# Calculated surface energy, mean nearest-neighbour distance and work function across films with (001) faces

The table below collects the calculated surface energy, mean nearest-neighbour distance and work function of 8 films with (001) faces, obtained with PBEsol in VASP.

```
crystal        crystal structure    film  surface energy (J/m²)  mean nearest-neighbour distance (Å)  work function (eV)
Zr2Ag(001)                I4/mmm  11.9 Å                   2.45                               2.9611                 3.8
HfGa2(001)              I4_1/amd   6.3 Å                   1.51                               2.7846                 4.1
In2AuSb2(001)               P2/c  11.4 Å                   0.48                               2.7570                 4.3
PtSb2(001)                  Pa-3   9.7 Å                   0.91                               2.6153                 4.7
TiSi2(001)                  Cmcm   5.3 Å                   1.95                               2.4763                 4.5
Al2CoPt(001)                P2_1   4.7 Å                   1.97                               2.4019                 4.5
Pd4S(001)                P-42_1c  11.1 Å                   1.56                               2.2994                 4.8
NiP2(001)                   C2/c   9.7 Å                   1.81                               2.1697                 5.1
```

Of the crystals listed, Zr2Ag(001) has the largest mean nearest-neighbour distance, 2.9611 Å, and NiP2(001) the smallest, 2.1697 Å. Broadly, the mean nearest-neighbour distance and the work function move in opposite directions, with some exceptions. For PtSb2(001), the mean nearest-neighbour distance of 2.6153 Å exceeds the 2.4019 Å of Al2CoPt(001), yet its work function is larger, 4.7 eV against 4.5 eV, contrary to the trend.